Below, 7 sulfur interstitials with their gap between filled and empty levels and defect formation energy, each value calculated at the PBE+D3(BJ) level in Quantum ESPRESSO.

```
crystal    crystal structure                                                                    defect  gap between filled and empty levels (eV)  defect formation energy (eV)
SnS2                  P6_3mc                                          S interstitial, cell of 25 atoms                                     0.108                         2.358
Ga3InSe3S               P3m1                                          S interstitial, cell of 33 atoms                                     0.693                        −0.105
SbSI                    Pnma                                          S interstitial, cell of 25 atoms                                     1.077                         1.255
Sn2SeS3                 P3m1  S interstitial, +1% biaxial strain in the (0001) plane, cell of 25 atoms                                     0.126                         1.210
CuBiSCl2                Cmcm                                          S interstitial, cell of 31 atoms                                     0.854                         1.036
BiSCl                   Pnma                                          S interstitial, cell of 25 atoms                                     1.250                         1.440
InS                    P-6m2                                          S interstitial, cell of 33 atoms                                     0.587                         2.728
```

Gap between filled and empty levels ranges from 0.108 eV for the S interstitial in SnS2 to 1.250 eV for the S interstitial in BiSCl. Knowing the gap between filled and empty levels of a crystal here tells you little about its defect formation energy. Defect energies are for neutral defects, with atoms exchanged with the pure elements.